Formation energy, mean nearest-neighbour distance and density for crystals that contain tantalum

Below are formation energy, mean nearest-neighbour distance and density of 16 crystals that contain tantalum. All values were calculated with PET-OMAD-S in UPET 0.3.1.

| crystal | structure | formation energy (eV/atom) | mean nearest-neighbour distance (Å) | density (g/cm³) |
|---|---|---|---|---|
| Ta3Nb3CN5 | Cm | -1.22 | 2.1839 | 11.906 |
| Ta2WMoSi8 | Cmm2 | -0.50 | 2.6229 | 8.654 |
| Ti2Ta4WC7 | Cm | -0.69 | 2.1616 | 12.223 |
| Ta2VSi6 | C222 | -0.57 | 2.5151 | 7.798 |
| TiTaMo2 | Imm2 | -0.16 | 2.6797 | 10.976 |
| Ta3Nb5N8 | Pm | -1.32 | 2.1860 | 11.125 |
| TiTa5C6 | P-3m1 | -0.75 | 2.2042 | 13.159 |
| TaWMo2As4 | Pmm2 | -0.26 | 2.5476 | 11.045 |
| ZrTaNbN3 | Imm2 | -1.43 | 2.1823 | 10.333 |
| TaV2WCN3 | P3m1 | -0.83 | 2.1027 | 11.345 |
| Ta3B2C | Amm2 | -0.42 | 1.9691 | 13.501 |
| Ta2W3Si5Ge5 | Cm | -0.27 | 2.6412 | 10.799 |
| TaNbSiC | R3m | -0.51 | 2.3076 | 9.431 |
| Sc2Ta2Al3GaSi4 | C2 | -0.36 | 2.6602 | 6.187 |
| TaNbP2 | Pm | -0.43 | 2.4173 | 7.963 |
| CaMg14Ta | P-6m2 | 0.12 | 3.0551 | 2.595 |

The density is highest for Ta3B2C, at 13.501 g/cm³, and lowest for CaMg14Ta, at 2.595 g/cm³. A smaller mean nearest-neighbour distance is mostly found in crystals whose density is higher. Compare TiTaMo2 and Ta2VSi6: the density is higher for TiTaMo2 (10.976 g/cm³, against 7.798 g/cm³), but the mean nearest-neighbour distance is larger (2.6797 Å, against 2.5151 Å). Mean density: 11.928 g/cm³ for the 6 crystals that contain carbon, 8.748 g/cm³ for the rest. Not every crystal here is known to be makeable. Calculations of this kind cannot settle that, and some of these crystals exist only on paper.